This screening covered 9 crystals that contain mercury. Their Poisson's ratio, density and elastic constant C13 were computed with PET-OMAD-S in UPET 0.3.1 and are collected in the table.

\begin{tabular}{lrrrr}
\hline
crystal & structure & Poisson's ratio & density (g/cm³) & C13 (GPa) \\
\hline
HgS & wurtzite & 0.39 & 7.63 & 43 \\
MgHg2S3 & I-4m2 & 0.38 & 5.94 & 52 \\
MgHg2SeS2 & I-4m2 & 0.37 & 6.20 & 49 \\
Cd3HgTeSe3 & P3m1 & 0.37 & 6.30 & 34 \\
Zn3HgTe2Se2 & P3m1 & 0.36 & 6.31 & 34 \\
Hg5Te4Se & I4/mmm & 0.36 & 10.05 & 28 \\
Zn2HgSe2S & I-4m2 & 0.33 & 6.23 & 53 \\
HgGeAsN & P3m1 & 0.32 & 7.67 & 34 \\
BaHg & CsCl type & 0.28 & 8.17 & 16 \\
\hline
\end{tabular}

MgHg2S3 and Hg5Te4Se mark the lower and upper limits of the density, with 5.94 g/cm³ and 10.05 g/cm³ respectively. On the whole, the higher the density, the lower the elastic constant C13. The rule does not hold for every pair. Although HgS has the higher density (7.63 g/cm³, compared with 6.30 g/cm³ for Cd3HgTeSe3), its elastic constant C13 of 43 GPa is higher than the 34 GPa of Cd3HgTeSe3. Among the crystals that contain sulfur, 4 in number, the mean density is 6.50 g/cm³, against 7.70 g/cm³ among the others. Although the density of Cd3HgTeSe3 (6.30 g/cm³) is close to that of Zn2HgSe2S (6.23 g/cm³), their elastic constant C13 differs clearly, at 34 GPa and 53 GPa.